## Table of density of states near the Fermi level and mean nearest-neighbour distance for crystals of two elements

This table covers 13 crystals of two elements. Its columns give the density of states near the Fermi level and mean nearest-neighbour distance. The numbers come from r2SCAN calculations run in the unnamed code.

```
crystal               DOS within 0.2 eV of the Fermi level (states/eV per atom)  mean nearest-neighbour distance (Å)
KHg2 (Imma)                                                                0.51                                3.227
ZnCd (CsCl type)                                                           0.35                                2.876
TaNb (P4/nmm)                                                              1.31                                2.857
NiSe2 (Pnnm)                                                               0.60                                2.439
Zr3Al (Pm-3n)                                                              1.08                                2.854
Ba3Co (Cmmm)                                                               0.94                                3.005
Cu2Sn3 (P6_3/mmc)                                                          0.38                                2.648
Ag2Sn (antifluorite)                                                       0.38                                2.803
PtBi2 (P31m)                                                               0.38                                2.784
SnSe (P4_2/mmc)                                                            0.57                                2.808
Nb5Mo3 (P4/mmm)                                                            0.82                                2.775
CoRu7 (P4/mmm)                                                             1.09                                2.620
NdTe (rock salt)                                                           1.96                                3.216
```

Does the mean nearest-neighbour distance depend on the density of states near the Fermi level here? The table gives no clear sign of it. The density of states near the Fermi level is highest for NdTe. Its value is 1.96 states/eV per atom. The density of states near the Fermi level is lowest for ZnCd. Its value is 0.35 states/eV per atom.